**Band gaps for a set of crystals of four elements**

For 8 crystals of four elements, the band gaps given here were calculated with HSE06@PBE, using GPAW. All structures used here had first been relaxed with LDA. The mean atomic mass is taken from the formula of each crystal, not from the calculations.

```
crystal    structure  band gap (eV)  mean atomic mass (u)
Cs2SnPbI6       P4/m          0.953                 135.3
MgZn2CdO4     P4/mmm          1.665                  41.4
Ba2HfPbO6     P4/mmm          1.987                  75.6
Mg6ZnCdS8       Cmmm          1.995                  36.3
Li2NbBiO6        R-3          3.185                  41.2
K2WSnF12        Cmmm          4.719                  38.0
SiGeSnO6          P2          4.944                  35.0
CsKH2F4         I422          8.672                  31.3
```

The band gap and the mean atomic mass tend to move in opposite directions: a larger band gap usually comes with a lower mean atomic mass. For Ba2HfPbO6 (band gap 1.987 eV, mean atomic mass 75.6 u) and MgZn2CdO4 (band gap 1.665 eV, mean atomic mass 41.4 u), the tendency fails: the larger band gap belongs to Ba2HfPbO6, yet its mean atomic mass is higher.